What follows are calculated elastic constant C44 and mean nearest-neighbour distance for 15 elemental crystals. I did the calculations in SevenNet at the SevenNet-l3i5 level.

\begin{tabular}{lrr}
\hline
crystal & C44 (GPa) & mean nearest-neighbour distance (Å) \\
\hline
Fe (bcc) & 100.2 & 2.46 \\
Pt (fcc) & 77.7 & 2.81 \\
Be (hcp) & 66.8 & 2.23 \\
Si (diamond) & 57.3 & 2.37 \\
Ag (bcc) & 43.9 & 2.87 \\
Cu (P6\_3/mmc) & 39.6 & 2.55 \\
Pd (hcp) & 39.3 & 2.79 \\
Te (P3\_121) & 14.5 & 2.88 \\
Sr (bcc) & 14.2 & 4.06 \\
Ca (I4/mmm) & 11.3 & 3.79 \\
Sr (fcc) & 11.2 & 4.26 \\
S (Pm-3m) & 10.8 & 2.57 \\
Sb (Pm-3m) & 10.7 & 3.11 \\
Sn (diamond) & 6.0 & 2.88 \\
Na (I4/mmm) & 4.3 & 3.63 \\
\hline
\end{tabular}

There is a loose tendency for crystals with a higher elastic constant C44 to have a smaller mean nearest-neighbour distance. Compare Sr (bcc) with Sn. The elastic constant C44 of Sr (bcc) is 14.2 GPa, that of Sn 6.0 GPa, but the mean nearest-neighbour distance of Sr (bcc), 4.06 Å, is larger than that of Sn, 2.88 Å.